## Band gaps of crystals that contain germanium

Below you'll find band gaps for 14 crystals that contain germanium. These are calculated values. I used GPAW with GLLB-SC. The structures were relaxed with r2SCAN before these calculations. The mean atomic mass follows from the formula alone. The calculations don't give it.

\begin{tabular}{lrr}
\hline
crystal & band gap (eV) & mean atomic mass (u) \\
\hline
Si2GeO6 (C2) & 8.213 & 25.0 \\
Si3GeC4 (P-43m) & 2.772 & 25.6 \\
ZrSiGe2O8 (Pm) & 3.849 & 32.7 \\
Ti2GeSnO8 (P3) & 6.483 & 34.6 \\
GeO2 (P1) & 6.820 & 34.9 \\
Si5Ge (Pmma) & 0.994 & 35.5 \\
MgSiGeSnN4 (Cm) & 2.568 & 37.5 \\
MgGe2SnN4 (Cm) & 2.507 & 43.0 \\
Si6GeSn (Cm) & 0.756 & 45.0 \\
SiGe (P2\_1) & 1.389 & 50.4 \\
SiGe (Cm) & 0.863 & 50.4 \\
CdGe2SnN4 (Cm) & 0.701 & 54.1 \\
SiGe2 (I4\_1/amd) & 0.847 & 57.8 \\
GeSnTeSe (R3m) & 0.750 & 99.5 \\
\hline
\end{tabular}

For band gap, Si2GeO6 is at the top with 8.213 eV. CdGe2SnN4 is at the bottom with 0.701 eV. There is a rough inverse trend. A higher mean atomic mass mostly comes with a smaller band gap. The trend breaks for GeO2 and Si3GeC4. Their mean atomic masses are 34.9 u and 25.6 u, their band gaps 6.820 eV and 2.772 eV. So GeO2 has the higher mean atomic mass but a larger band gap. GeO2 and Si5Ge have nearly the same mean atomic mass, 34.9 u and 35.5 u. Their band gaps differ clearly: 6.820 eV against 0.994 eV.